Below are formation energy and density of 15 crystals that contain boron, calculated with MACE-MPA-0 using MACE 0.3.16. Mean atomic masses are from the formulas, not from the runs.

| crystal | structure | formation energy (eV/atom) | density (g/cm³) | mean atomic mass (u) |
|---|---|---|---|---|
| CoNiB | Ima2 | −0.260 | 8.147 | 42.81 |
| Sc2AlBN4 | Pm | −1.300 | 3.614 | 22.97 |
| Pt2B | P4/mmm | −0.060 | 16.986 | 133.66 |
| Fe3NiB4 | Pmn2_1 | −0.326 | 7.132 | 33.68 |
| YGa4BN6 | P3m1 | −0.473 | 5.437 | 38.55 |
| AlBC | P-6m2 | 0.195 | 2.787 | 16.60 |
| WMoB2 | I4_1md | −0.467 | 11.946 | 75.35 |
| CdCoB2 | Amm2 | 0.284 | 7.088 | 48.24 |
| In3BAs4 | Amm2 | 0.030 | 5.350 | 81.87 |
| CaMgB8 | Pmn2_1 | −0.139 | 2.677 | 15.09 |
| BaSrCu4B4O12 | I422 | −2.042 | 3.914 | 32.47 |
| Sc2InBN4 | Cm | −0.848 | 4.498 | 33.95 |
| K3TaNb2B2O12 | Amm2 | −2.686 | 4.239 | 34.88 |
| Pd2BC2 | I4/mmm | 0.770 | 7.671 | 49.53 |
| SiB4 | R-3m | 0.178 | 2.587 | 14.27 |

- The density and the mean atomic mass tend to move together: higher density, higher mean atomic mass.
- One exception is CoNiB. Its density is higher than that of In3BAs4 (8.147 g/cm³ vs 5.350 g/cm³), but its mean atomic mass is lower (42.81 u vs 81.87 u).
- In3BAs4 has heavier atoms than CoNiB but is still less dense. Its atoms take up more room, 25.4 Å³ against 8.7 Å³, and with density being mean atomic mass over volume per atom, that settles it.
- At 16.986 g/cm³, the density of Pt2B is the highest here. The density of SiB4, 2.587 g/cm³, is the lowest.

Not all of these crystals are known to be makeable, and some exist only as calculations. These results don't settle that.